The table below gives effective hole mass and band gap for 18 crystals of three elements. All values were obtained from HSE06 calculations carried out in the unnamed plane-wave code. Prior to these calculations, the structures were relaxed with r2SCAN+rVV10.

```
crystal   structure  hole mass (mₑ)  band gap (eV)
GeBi2Se4        R3m             0.4          0.426
Mo4Te3S5         Cm             1.1          1.055
Mo4TeS7          Cm             0.9          1.068
Mo4Te5S3         Cm             2.0          1.080
W2Te3S           Cm             1.2          1.142
ScInTe3      Cmc2_1             0.4          1.159
W4Te5S3          Cm             1.3          1.205
NiPtO4        P-3m1             2.2          1.278
W3Te4S2          P1             1.0          1.330
PbHCl2       P2_1/c             1.2          1.391
W3Te2S4          P1             0.8          1.431
ZnPb2H6      P2_1/c             0.4          1.469
Ag2WSe4       I-42m             0.7          1.692
PtSnS4         P2/m             0.7          1.774
SrPbO2       Pmc2_1             0.4          2.142
Sr3PbO4        Amm2             0.3          2.666
SrPb3O4          Pm             0.9          2.699
SnHCl2       P2_1/c             1.9          4.360
```

The data give no clear sign that the band gap depends on the effective hole mass. The 3 crystals that contain strontium have a mean effective hole mass of 0.5 mₑ, the others one of 1.1 mₑ.